We calculated the effective hole mass and band gap of 10 crystals of three elements with vdW-DF in SIESTA. The results are collected in the table below. The mean atomic mass follows from the chemical formula alone, so it is not a calculated result.

```
crystal,structure,hole mass (mₑ),mean atomic mass (u),band gap (eV)
GaInP2,P3m1,0.10,61.62,0.32
Zr3HfS8,P-4m2,0.44,59.05,0.93
Zr2CN4,P-3m1,2.26,35.78,1.97
ScBN2,Pmma,0.74,20.95,0.64
ZnSiN2,R3m,0.57,30.37,0.66
Al3InO6,R3,2.50,29.18,3.29
NaScO2,I4_1/amd,1.50,24.99,3.49
LaAuSe2,Pnnm,0.74,123.46,1.82
Hf2CN4,P-3m1,1.33,60.72,2.45
Cs2NiF6,Fm-3m,4.45,48.72,1.56
```

Cs2NiF6 has the largest effective hole mass, 4.45 mₑ. GaInP2 has the smallest, 0.10 mₑ. Crystals with a larger band gap mostly have a larger effective hole mass as well. This is a tendency, not a strict rule. Compare NaScO2 and Cs2NiF6. NaScO2 has the larger band gap, 3.49 eV against 1.56 eV. Its effective hole mass, however, is smaller: 1.50 mₑ against 4.45 mₑ.